**Densities of states near the Fermi level of crystals that contain molybdenum**

Below are 10 crystals that contain molybdenum. Their densities of states near the Fermi level were calculated with r2SCAN+rVV10. The program was VASP 6.6.1. The crystal structures were relaxed beforehand with rev-vdW-DF2. Note the difference between the columns. The mean atomic mass follows from the formula, not from the calculations.

```
crystal,mean atomic mass (u),DOS within 0.2 eV of the Fermi level (states/eV per atom)
TaMoSe4 (P2/m),98.80,0.51
ReMoTe4 (R3m),132.09,0.67
MoTe2 (CdI2 type),117.05,0.34
MoSnS4 (P3m1),57.15,0.22
TaMoTeSe3 (P3m1),106.90,0.51
WMoSe6 (Amm2),94.20,0.42
ReMoSe2S2 (P3m1),84.04,0.51
TaMoSeS3 (P3m1),75.34,0.40
HfMoTe4 (P-6m2),130.81,0.23
TiMoTe2S2 (P-6m2),77.19,0.66
```

There is no clear link between the mean atomic mass and the density of states near the Fermi level in this set. The density of states near the Fermi level ranges from 0.22 states/eV per atom for MoSnS4 to 0.67 states/eV per atom for ReMoTe4.